### Films that contain oxygen: band gap and electron affinity

For 6 films that contain oxygen, band gap and electron affinity as calculated with WC using SIESTA. The structures used had been relaxed with PBEsol.

```
crystal         crystal structure    film  band gap (eV)  electron affinity (eV)
Na2SO4(001)                  Fddd  12.3 Å          5.050                   1.796
La2ScInO6(010)             P2_1/c  11.7 Å          2.932                   2.671
AlHO2(010)                   Pnma   7.1 Å          3.962                   2.627
LiNbO3(001)                  C2/c   4.9 Å          2.858                   3.337
SrHf2PbO6(100)              I-42m   5.7 Å          3.812                   1.061
TiO2(001)                    Pnma  13.5 Å          2.630                   3.798
```

Na2SO4(001) tops the table in band gap with 5.050 eV, and TiO2(001) comes last with 2.630 eV. Mostly, a crystal with a larger band gap has a smaller electron affinity. Against the trend, Na2SO4(001) has a larger band gap than SrHf2PbO6(100), 5.050 eV against 3.812 eV, while its electron affinity of 1.796 eV is larger than the 1.061 eV of SrHf2PbO6(100).